# Ionisation energy, minimum direct gap and electron affinity for films with (001) faces

For 8 films with (001) faces we ran PBE calculations in CP2K. The table shows the resulting ionisation energy, minimum direct gap and electron affinity. Before running these calculations, we relaxed all structures with r2SCAN.

```
crystal        crystal structure    film  ionisation energy (eV)  minimum direct gap (eV)  electron affinity (eV)
Ag2CO3(001)               P2_1/m  14.8 Å                     6.3                      0.9                   5.495
SnO2(001)                   Pbcn   5.3 Å                     7.2                      0.9                   6.260
CsI3(001)                   Pnma  10.5 Å                     5.7                      1.9                   3.832
GeO2(001)               P4_12_12  18.0 Å                     8.0                      2.2                   5.857
MgC2(001)                 I4/mmm   8.4 Å                     7.0                      2.8                   4.248
Al2Si2O7(001)               C2/c   4.4 Å                     6.1                      3.7                   2.366
RbCl(001)              rock salt   6.7 Å                     6.0                      4.8                   1.196
NaBF4(001)                  Cmcm  13.7 Å                     9.2                      8.2                   1.305
```

On the whole, a larger minimum direct gap goes with a smaller electron affinity in this table. Expect some exceptions. Not every pair follows this. For GeO2(001) the minimum direct gap is 2.2 eV and the electron affinity is 5.857 eV. For Ag2CO3(001) they are 0.9 eV and 5.495 eV. So the larger minimum direct gap here comes with the larger electron affinity. Taking only the 4 crystals that contain oxygen, the mean electron affinity comes to 4.995 eV. The rest of the table gives 2.645 eV. SnO2(001) comes out on top in electron affinity, at 6.260 eV, while RbCl(001) sits at the bottom with 1.196 eV.